# Effective hole mass and band gap of crystals that contain aluminium, computed values

The table below lists the effective hole mass and band gap of 8 crystals that contain aluminium, all calculated with WC in Quantum ESPRESSO. The geometries were taken from an earlier relaxation with r2SCAN. With WC, calculated band gaps tend to fall below the measured values.

| crystal | structure | hole mass (mₑ) | band gap (eV) |
|---|---|---|---|
| LaScAl2O6 | P-3m1 | 1.655 | 3.461 |
| La2YAl3O9 | P-3m1 | 0.828 | 3.164 |
| AlBN2 | R3m | 0.671 | 3.097 |
| YAlO3 | cubic perovskite | 0.732 | 2.819 |
| Al4As3P | Amm2 | 0.249 | 1.177 |
| Al4SbAs3 | Amm2 | 0.214 | 0.661 |
| SrAlSnH | P3m1 | 0.194 | 0.584 |
| Al2AgAuO4 | P-6m2 | 0.462 | 0.458 |

In general, a larger band gap goes along with a larger effective hole mass in this set. The tendency does not hold for every pair. Al4SbAs3 has the larger band gap (0.661 eV against 0.458 eV for Al2AgAuO4), yet its effective hole mass of 0.214 mₑ is smaller than that of Al2AgAuO4, at 0.462 mₑ. Among the entries, LaScAl2O6 has the largest band gap at 3.461 eV, while Al2AgAuO4 has the smallest, at 0.458 eV.